Calculated shear modulus, density and Poisson's ratio of crystals that contain magnesium

For 16 crystals that contain magnesium, the shear modulus, density and Poisson's ratio given here were calculated with SevenNet-l3i5, using SevenNet.

```
crystal      structure  shear modulus (GPa)  density (g/cm³)  Poisson's ratio
Mg2Zn3CdO6          R3                 36.9            4.815           0.3549
Mg2HfSiAs4         I-4                 12.3            4.392           0.3918
MgGa3Ni4          R-3m                 18.2            7.664           0.4366
MgPbSeS            R3m                 26.3            5.912           0.2884
Mg3SiO5         P4/nmm                 72.8            3.104           0.2731
MgZn3Se4          P3m1                 18.2            4.541           0.3435
MgGa2Se2S2          C2                 18.5            3.722           0.2758
MgZnGa4O8        F-43m                 70.7            5.454           0.3118
LiMg2Au           R-3m                 10.8            5.609           0.3838
Mg2GeO4          I-42d                 38.7            3.506           0.3197
MgCd5Se3S3        P3m1                 15.4            4.620           0.3573
Mg4ZrSiO8         C2/m                 68.1            3.675           0.2901
MgSnAs2            R3m                 13.4            4.258           0.3583
MgScZnAl3O8        R3m                 85.5            3.928           0.2887
MgZnHg2Se4       I-42m                 15.1            5.963           0.3491
MgZn5O6           P31m                 40.1            4.996           0.3576
```

A tendency can be seen for the Poisson's ratio to be lower in those crystals whose shear modulus is higher. One departure from this pattern concerns MgZnGa4O8 and MgGa2Se2S2. The shear modulus of MgZnGa4O8 is higher (70.7 GPa against 18.5 GPa), while its Poisson's ratio is higher (0.3118 against 0.2758). Among the crystals listed, MgGa3Ni4 has the highest Poisson's ratio, at 0.4366, and Mg3SiO5 the lowest, at 0.2731.